The ionisation energy and band gap of 13 films with (110) faces that contain oxygen were calculated with LAK, using VASP, and are collected in the table. Structural relaxation had been carried out beforehand with PBEsol.

| crystal | crystal structure | film | ionisation energy (eV) | band gap (eV) |
|---|---|---|---|---|
| TiSiO4(110) | Imm2 | 4.9 Å | 6.4 | 0.7 |
| MgO(110) | rock salt | 4.5 Å | 4.7 | 1.8 |
| Si4SbN3O2(110) | – | 9 Å, Sb at the surface | 5.0 | 0.8 |
| In2O3(110) | C2/m | 12.7 Å | 6.3 | 1.6 |
| Ta2O5(110) | Cmmm | 11.1 Å | 6.8 | 3.1 |
| Si4AsN3O2(110) | – | 9 Å, As at the surface | 5.7 | 1.1 |
| SiGeO4(110) | C222_1 | 15.0 Å | 8.7 | 5.0 |
| MgV2O6(110) | C2/m | 6.5 Å | 7.9 | 3.0 |
| TiO2(110) | I4_1/amd | 6.7 Å | 6.9 | 2.7 |
| Si4PN3O2(110) | – | 9 Å, P at the surface | 6.1 | 2.4 |
| ZrSiO4(110) | I4_1/amd | 9.4 Å | 8.2 | 4.8 |
| Si2N2O(110) | – | 9 Å, N at the surface | 7.0 | 4.3 |
| Cd2As2O7(110) | C2/m | 16.4 Å | 7.6 | 2.5 |

Of all the entries, SiGeO4(110) has the highest ionisation energy, at 8.7 eV. The lowest is that of MgO(110), at 4.7 eV. The ionisation energy and the band gap tend to rise together. TiSiO4(110) and MgO(110) go against this: TiSiO4(110) has the higher ionisation energy (6.4 eV against 4.7 eV), yet its band gap is smaller (0.7 eV against 1.8 eV). Splitting the table, the 4 crystals that contain nitrogen average 6.0 eV in ionisation energy, while the others average 7.1 eV.